# Calculated volume per atom and density of crystals of space group I4/mmm

This table covers 6 crystals of space group I4/mmm. The columns give volume per atom and density, calculated with PET-OMat-S in UPET. The mean atomic mass is not a calculated result. It follows from the formula.

```
crystal,volume per atom (Å³),mean atomic mass (u),density (g/cm³)
LaAu2B2,16.1,110.89,11.4
Ge4SnTe5,28.4,104.72,6.1
Cr2In,14.8,72.94,8.2
Li3AuBr4,22.4,67.18,5.0
Al2NiRu,12.8,53.43,6.9
Sc2VS4Cl2,28.6,37.78,2.2
```

A larger volume per atom mostly goes with a lower density. Compare LaAu2B2 and Al2NiRu. For LaAu2B2, the volume per atom is 16.1 Å³, for Al2NiRu it is 12.8 Å³. So the volume per atom of LaAu2B2 is larger. But the density of LaAu2B2, 11.4 g/cm³, is higher than that of Al2NiRu, 6.9 g/cm³. LaAu2B2 is denser than Al2NiRu although its volume per atom is larger. Its atoms are heavier on average (110.89 u against 53.43 u). That is the whole reason, since density is mean atomic mass over volume per atom. Ge4SnTe5 and Sc2VS4Cl2 almost match in volume per atom (28.4 Å³, 28.6 Å³). In density they differ clearly (6.1 g/cm³, 2.2 g/cm³).